Each of the 7 crystals that contain indium in this table has its mean nearest-neighbour distance and band gap given, calculated with HISS in the unnamed code.

| crystal | structure | mean nearest-neighbour distance (Å) | band gap (eV) |
|---|---|---|---|
| LuIn3C3 | P6_3/mmc | 2.2812 | 1.52 |
| YIn3C3 | P6_3/mmc | 2.2956 | 1.60 |
| InAs | zinc blende | 2.6257 | 0.80 |
| In2BiAs | P-4m2 | 2.7220 | 0.00 |
| GaIn6Sb7 | R3 | 2.7537 | 0.76 |
| InPd5 | P-62m | 2.7993 | 0.00 |
| InAg5 | P-62m | 2.9463 | 0.00 |

The mean nearest-neighbour distance ranges from 2.2812 Å for LuIn3C3 up to 2.9463 Å for InAg5. Crystals with a larger band gap mostly have a smaller mean nearest-neighbour distance. YIn3C3 and LuIn3C3 go against this. YIn3C3 has the larger band gap, 1.60 eV to 1.52 eV, while its mean nearest-neighbour distance of 2.2956 Å is larger than the 2.2812 Å of LuIn3C3.